Values of band gap and electron affinity in sheets that contain sulfur

The following table gives calculated band gap and electron affinity for 9 sheets that contain sulfur. The calculations used LDA as implemented in SIESTA.

```
crystal                    form  band gap (eV)  electron affinity (eV)
TaWS4              single layer            0.0                    5.87
HfS2                   2 layers            0.9                    5.50
Bi2S3              single layer            1.0                    5.49
SnS2                   3 layers            1.1                    5.39
PdPtS4             single layer            1.1                    5.25
MnReS4             single layer            1.0                    4.85
MoS2     turned 180°, S over Mo            1.1                    4.50
In3Se2S            single layer            1.8                    4.40
Ga3Se2S            single layer            2.3                    3.70
```

On the whole, the electron affinity falls as the band gap rises, though the trend admits exceptions. One departure from the trend concerns SnS2 and MnReS4. The band gap is 1.1 eV for SnS2 and 1.0 eV for MnReS4, while the electron affinity is 5.39 eV and 4.85 eV respectively, so the electron affinity of SnS2 is larger. TaWS4 shows the largest electron affinity in the table (5.87 eV), while Ga3Se2S shows the smallest electron affinity (3.70 eV).